# Calculated defect formation energy, maximum shift of a host atom and outward shift of the neighbours for selenium vacancies in crystals that contain selenium

We calculated the defect formation energy, maximum shift of a host atom and outward shift of the neighbours of 15 selenium vacancies in crystals that contain selenium with PET-OMAD-S+D3(BJ), using UPET 0.3.1. The results are shown in the table below.

| crystal | crystal structure | defect | defect formation energy (eV) | max. shift of a host atom (Å) | mean outward shift of neighbours (Å) |
|---|---|---|---|---|---|
| ZnCd3HgSe5 | Cm | Se vacancy (site 6 of 6), cell of 39 atoms | 1.50 | 0.9 | −0.494 |
| Cu3PSe4 | Pmn2_1 | Se vacancy (site 3 of 3), cell of 31 atoms | 2.05 | 0.7 | 0.297 |
| CdSe | zinc blende | Se vacancy, cell of 31 atoms | 2.67 | 0.5 | −0.526 |
| GaSe | R3m | Se vacancy (site 1 of 2), −1.5% biaxial strain in the (0001) plane, cell of 27 atoms | 2.67 | 0.4 | −0.384 |
| ZrSe2 | Pca2_1 | Se vacancy (3-fold site), cell of 23 atoms | 3.03 | 0.4 | 0.215 |
| In4Se3S | P3m1 | Se vacancy (site 2 of 3), cell of 31 atoms | 2.26 | 0.3 | −0.335 |
| Bi6TeSe5 | P3m1 | Se vacancy (site 2 of 5), cell of 35 atoms | 1.62 | 0.3 | −0.323 |
| Bi3Te2Se | P3m1 | Se vacancy (site 2 of 2), cell of 35 atoms | 1.69 | 0.3 | −0.262 |
| W3MoSe6S2 | P3m1 | Se vacancy (site 3 of 6), cell of 35 atoms | 3.25 | 0.1 | −0.056 |
| W2Mo2Se5S3 | Pm | Se vacancy (site 2 of 5), cell of 23 atoms | 3.13 | 0.1 | −0.026 |
| W2Mo2TeSe7 | P3m1 | Se vacancy (site 5 of 7), cell of 35 atoms | 3.50 | 0.1 | −0.034 |
| W2SeS3 | P3m1 | Se vacancy, cell of 23 atoms | 3.07 | 0.0 | −0.035 |
| WMo3Se4S4 | P3m1 | Se vacancy (site 1 of 4), cell of 35 atoms | 3.08 | 0.0 | −0.018 |
| W4Se7S | P3m1 | Se vacancy (site 2 of 7), cell of 35 atoms | 3.30 | 0.0 | −0.013 |
| WMoSe2S2 | P3m1 | Se vacancy (next to 3 W), cell of 23 atoms | 3.20 | 0.0 | −0.027 |

In this table, a larger maximum shift of a host atom mostly comes with a lower defect formation energy. We should read this as a tendency, since not every pair of crystals follows it. The Se vacancy in CdSe does not follow this pattern. Its maximum shift of a host atom of 0.5 Å is larger than the 0.3 Å of the Se vacancy in Bi6TeSe5, yet its defect formation energy, 2.67 eV, is higher than that of the Se vacancy in Bi6TeSe5 (1.62 eV). Among these crystals, the defect formation energy is highest for the Se vacancy in W2Mo2TeSe7, where it reaches 3.50 eV. It is lowest for the Se vacancy in ZnCd3HgSe5, at 1.50 eV. We can split the table into two groups. The 7 crystals that contain tungsten have an average defect formation energy of 3.22 eV, and the other crystals average 2.19 eV. We treat the defects as neutral, and we give their energies for an exchange of atoms with the pure elements.